Values of energy above the bulk and net spin moment per atom for single layers

Below are 10 single layers. Their energy above the bulk and net spin moment per atom come from calculations with PBE+D3(BJ), run in GPAW.

| crystal | energy above the bulk (J/m²) | net moment per atom (μB) |
|---|---|---|
| TiVTe2Se2 | 0.60 | 0.232 |
| ZrVTe2Se2 | 0.56 | 0.231 |
| HfVTe2Se2 | 0.53 | 0.242 |
| Fe2PBr | 0.52 | 1.248 |
| Mn4TeSe3 | 0.50 | 0.699 |
| HfVS4 | 0.50 | 0.170 |
| VRhGe2Te6 | 0.49 | 0.209 |
| MnCo2O6 | 0.31 | 0.528 |
| VBrClO | 0.27 | 0.250 |
| TiCl3 | 0.23 | 0.250 |

The largest net spin moment per atom in this set belongs to Fe2PBr, and the smallest net spin moment per atom belongs to HfVS4. Their values are 1.248 μB and 0.170 μB. We find no clear trend connecting energy above the bulk and net spin moment per atom for these crystals.

The energy above the bulk alone does not fix the net spin moment per atom. HfVTe2Se2 and Fe2PBr have a similar energy above the bulk, 0.53 J/m² and 0.52 J/m², and still a clearly different net spin moment per atom, 0.242 μB and 1.248 μB. Of the crystals in the table, 6 contain vanadium. These have a mean net spin moment per atom of 0.222 μB. The other crystals have a mean of 0.681 μB.